Comparison of crystals of three elements by shear modulus, elastic constant C12, elastic constant C11 and maximum atomic spin moment

For 6 crystals of three elements, the table gives the shear modulus, elastic constant C12, elastic constant C11 and maximum atomic spin moment. These are calculated values, obtained with r2SCAN+rVV10 in VASP 6.6.1.

```
crystal         structure  shear modulus (GPa)  C12 (GPa)  C11 (GPa)  max. spin moment of an atom (μB)
NiH2O2              P-3m1                   48      80.66      195.8                             1.686
NiAs2O6             P-31m                  102     172.42      421.0                             1.728
KNiF3    cubic perovskite                   46      50.93      176.7                             1.799
MnH2O2              P-3m1                   37      60.93      151.9                             4.566
NiSb2O6             P-31m                   76     159.94      335.7                             1.731
KCoF3    cubic perovskite                   24      87.67      116.2                             2.758
```

Looking down the table, you will see that a smaller maximum atomic spin moment mostly comes with a higher elastic constant C11, although not in every case. The trend does not hold for NiAs2O6 compared with NiH2O2. Although NiAs2O6 has the higher elastic constant C11, 421.0 GPa against 195.8 GPa, its maximum atomic spin moment of 1.728 μB is larger than the 1.686 μB of NiH2O2. The maximum atomic spin moment spans a range from 1.686 μB for NiH2O2 up to 4.566 μB for MnH2O2, which mark the smallest and largest values in the set.